A look at minimum optical phonon frequency, maximum zone-centre phonon frequency without LO shift and mean nearest-neighbour distance in crystals of space group P-3m1 that contain nitrogen

The table below gathers 9 crystals of space group P-3m1 that contain nitrogen and gives their minimum optical phonon frequency, maximum zone-centre phonon frequency without LO shift and mean nearest-neighbour distance, all calculated with PET-OMAD-S in UPET.

| crystal | min. optical phonon at Γ (cm⁻¹) | max. phonon at Γ, no LO shift (cm⁻¹) | mean nearest-neighbour distance (Å) |
|---|---|---|---|
| ZrMo3N4 | 125 | 963.6 | 2.1685 |
| Ti2VC2N | 198 | 704.8 | 2.0921 |
| Hf3CN2 | 103 | 629.0 | 2.2465 |
| CaZn2N2 | 152 | 463.2 | 2.1543 |
| Zr2HfN3 | 123 | 550.7 | 2.2524 |
| Hf2VN3 | 107 | 576.8 | 2.1646 |
| HfTaN2 | 111 | 492.6 | 2.2389 |
| YSc5N6 | 103 | 649.3 | 2.2587 |
| ZrV2N3 | 137 | 606.4 | 2.0921 |

As a rule, crystals with a higher minimum optical phonon frequency here have a smaller mean nearest-neighbour distance, though the pattern is not without exceptions. Zr2HfN3 and Hf2VN3 go against the tendency: Zr2HfN3 has the higher minimum optical phonon frequency of the two (123 cm⁻¹ against 107 cm⁻¹), while its mean nearest-neighbour distance is larger (2.2524 Å against 2.1646 Å).